## The density of states near the Fermi level, defect formation energy, outward shift of the neighbours and maximum shift of a host atom of point defects in crystals that contain sulfur

We calculate the density of states near the Fermi level, defect formation energy, outward shift of the neighbours and maximum shift of a host atom of 8 point defects in crystals that contain sulfur with PBE+D3(BJ), using the unnamed code, and collect the values in the table below.

```
crystal    crystal structure                                                      defect  DOS within 0.4 eV of the Fermi level (states/eV per atom)  defect formation energy (eV)  mean outward shift of neighbours (Å)  max. shift of a host atom (Å)
TaMoSeS3                P3m1                                Ta vacancy, cell of 23 atoms                                                       0.20                          4.14                                 0.031                            0.5
Hf2Te2SeS                 Cm                  Se vacancy (site 1 of 2), cell of 23 atoms                                                       0.36                          3.98                                -0.007                            0.1
NbWSe2S2                P3m1                   S vacancy (next to 3 W), cell of 23 atoms                                                       0.44                          3.93                                -0.036                            0.0
VMoS4                  P-6m2                  S vacancy (next to 3 Mo), cell of 23 atoms                                                       0.36                          3.31                                -0.021                            0.0
HfNbSnS6                P3m1                   S vacancy (site 1 of 6), cell of 35 atoms                                                       0.27                          1.83                                -0.040                            0.7
VMoTeS3                 P3m1            Te-on-S antisite (site 3 of 3), cell of 24 atoms                                                       0.39                          0.97                                 0.110                            0.1
Sn2TeSeS2               P3m1           Sn-on-Te antisite (site 2 of 2), cell of 36 atoms                                                       0.29                         -0.34                                 0.044                            0.3
TaSnSe2S2                 Pm  S-on-Se antisite (next to 2 Sn and 1 Ta), cell of 24 atoms                                                       0.32                         -0.39                                -0.023                            0.1
```

On the whole, the maximum shift of a host atom falls as the density of states near the Fermi level rises, with some exceptions. The tendency does not hold for the Te-on-S antisite in VMoTeS3 and the S vacancy in VMoS4. With 0.39 states/eV per atom against 0.36 states/eV per atom, the Te-on-S antisite in VMoTeS3 has the higher density of states near the Fermi level, yet its maximum shift of a host atom is larger: 0.1 Å against 0.0 Å. Averaged over the 3 crystals that contain tin, the maximum shift of a host atom is 0.4 Å, compared with 0.1 Å for the rest.

The energies given are for neutral defects whose atoms are exchanged with the pure elements.